For this report, 9 crystals of the WC type were studied. Their bulk modulus, density of states near the Fermi level and lattice parameter c, as calculated with PBE in SIESTA, are shown in the table.

```
crystal  bulk modulus (GPa)  DOS within 0.2 eV of the Fermi level (states/eV per atom)  c (Å)
TaN                  347.25                                                       0.03   2.90
NbN                  319.53                                                       0.11   2.89
WP                   236.91                                                       0.40   3.22
MoP                  215.28                                                       0.40   3.20
WN                   377.52                                                       0.52   2.91
MoN                  355.17                                                       0.56   2.85
TaCu                 165.63                                                       0.63   4.62
ZrHf                 106.01                                                       0.91   5.13
CuIr                 231.43                                                       1.18   4.36
```

The bulk modulus and the lattice parameter c tend to move in opposite directions, so a higher bulk modulus usually comes with a smaller lattice parameter c. An exception is WN: its bulk modulus is higher than that of NbN (377.52 GPa against 319.53 GPa), yet its lattice parameter c is larger (2.91 Å against 2.89 Å). Looking at the bulk modulus, the two ends of the range are WN with 377.52 GPa and ZrHf with 106.01 GPa.